For 9 point defects in crystals that contain platinum, the maximum gap near the Fermi level and distance to the site's neighbours were calculated with PBE in GPAW, and the table gathers the results.

| crystal | crystal structure | defect | max. gap near the Fermi level (eV) | mean distance to neighbours (Å) |
|---|---|---|---|---|
| TiPtSi | half-Heusler | 12.5% Mn | 0.25 | 2.5564 |
| PtTe2 | – | 14.3% In, sheet | 0.63 | 2.9714 |
| TiPtGe | half-Heusler | In-doped, cell of 24 atoms | 0.74 | 2.6778 |
| K2PtBr4 | P4/mmm | 6.25% Se, +2.4% biaxial strain in the (001) plane | 0.81 | 2.3655 |
| BaPt2S3 | P4_12_12 | Y-doped, cell of 24 atoms | 1.01 | 3.3659 |
| K2PtCl4 | P4/mmm | S-doped, cell of 28 atoms | 1.10 | 2.2229 |
| Cs4PdPtC4 | P-3m1 | 25% Ba | 1.22 | 3.8356 |
| Pt4SeS7 | – | Br-doped, sheet, cell of 36 atoms | 1.33 | 2.7145 |
| CdPtF6 | R-3 | Sn-doped, cell of 32 atoms | 2.04 | 1.9916 |

Of all the crystals listed, Cs4PdPtC4 with 25% Ba has the largest distance to the site's neighbours (3.8356 Å) and Sn-doped CdPtF6 the smallest distance to the site's neighbours (1.9916 Å). Set against each other, the distances to the site's neighbours and maximum gaps near the Fermi level of these crystals scatter without a clear pattern.